For 11 films that contain tungsten, mean nearest-neighbour distance and surface energy were calculated with PET-OMat-S, using UPET 0.3.1. The results are collected below.

\begin{tabular}{lrrrr}
\hline
crystal & crystal structure & film & mean nearest-neighbour distance (Å) & surface energy (J/m²) \\
\hline
AlWMo2N4(010) & Cm & 6.2 Å & 1.912 & 1.214 \\
WPbO4(001) & I4\_1/a & 12.2 Å & 1.946 & 0.218 \\
IrWO4(010) & Cmmm & 6.7 Å & 1.989 & 1.223 \\
ScWO4(010) & Cmmm & 13.9 Å & 2.002 & 0.655 \\
W2SiGe(11-20) & P-6m2 & 4.7 Å & 2.464 & 1.828 \\
WSbP(010) & Cmc2\_1 & 18.1 Å & 2.499 & 0.861 \\
WMoSi4(100) & C2/m & 3.9 Å & 2.519 & 2.229 \\
W2MoSi6(110) & I4/mmm & 9.1 Å & 2.542 & 2.030 \\
MnW(010) & Cmmm & 6.4 Å & 2.552 & 2.832 \\
Ni2WMo2(100) & C2/m & 15.9 Å & 2.575 & 2.743 \\
Nb5W2(100) & I4/mmm & 4.8 Å & 2.673 & 2.614 \\
\hline
\end{tabular}

A larger mean nearest-neighbour distance tends to come with a higher surface energy. Compare ScWO4(010) and AlWMo2N4(010). With 2.002 Å, the mean nearest-neighbour distance of ScWO4(010) is larger than the 1.912 Å of AlWMo2N4(010), yet its surface energy, 0.655 J/m², is lower than 1.214 J/m². For WSbP(010) the mean nearest-neighbour distance is 2.499 Å, for WMoSi4(100) it is 2.519 Å, almost the same. The surface energy, by contrast, is 0.861 J/m² for WSbP(010) and 2.229 J/m² for WMoSi4(100).